The lattice thermal conductivity at 300 K, Young's modulus, minimum direct gap and transverse speed of sound reported here for 14 crystals of space group Imm2 are calculated values. I obtained them with PBEsol, as implemented in VASP, and list them in the table.

\begin{tabular}{lrrrr}
\hline
crystal & lattice thermal conductivity at 300 K (W/(m K)) & Young's modulus (GPa) & minimum direct gap (eV) & transverse speed of sound (km/s) \\
\hline
Cd3TeSeS & 4 & 41.17 & 0.4 & 1.65 \\
MgHg2S3 & 2 & 44.81 & 0.5 & 1.66 \\
ZnCd2Te3 & 5 & 44.31 & 0.8 & 1.69 \\
Zn2HgSe2S & 3 & 62.68 & 0.4 & 1.95 \\
Al2Se2S & 10 & 49.73 & 2.1 & 2.43 \\
Zn2BeSe2S & 15 & 93.15 & 2.0 & 2.77 \\
Al2InAs3 & 20 & 88.90 & 1.0 & 2.80 \\
Ga5As4P & 28 & 112.11 & 0.7 & 2.98 \\
Al5As4P & 40 & 103.33 & 1.3 & 3.43 \\
GaInBP3 & 23 & 132.93 & 0.3 & 3.48 \\
AlGa2P2N & 27 & 151.61 & 0.4 & 3.85 \\
Al3AsPN & 20 & 128.89 & 0.4 & 3.92 \\
Al3AsP2 & 41 & 111.07 & 1.4 & 3.92 \\
Al2BP3 & 61 & 154.73 & 1.0 & 4.93 \\
\hline
\end{tabular}

Crystals with a higher lattice thermal conductivity at 300 K tend to have a higher transverse speed of sound as well, although the trend is not strict. This does not hold for Ga5As4P and Al3AsPN. Although Ga5As4P has the higher lattice thermal conductivity at 300 K (28 W/(m K) against 20 W/(m K)), its transverse speed of sound (2.98 km/s) is lower than that of Al3AsPN (3.92 km/s). A further exception is found for Al5As4P and AlGa2P2N: Al5As4P has the higher lattice thermal conductivity at 300 K (40 W/(m K) against 27 W/(m K)), yet its transverse speed of sound of 3.43 km/s is lower than the 3.85 km/s of AlGa2P2N. I find a mean lattice thermal conductivity at 300 K of 34 W/(m K) for the 7 crystals that contain phosphorus, and of 8 W/(m K) for the rest.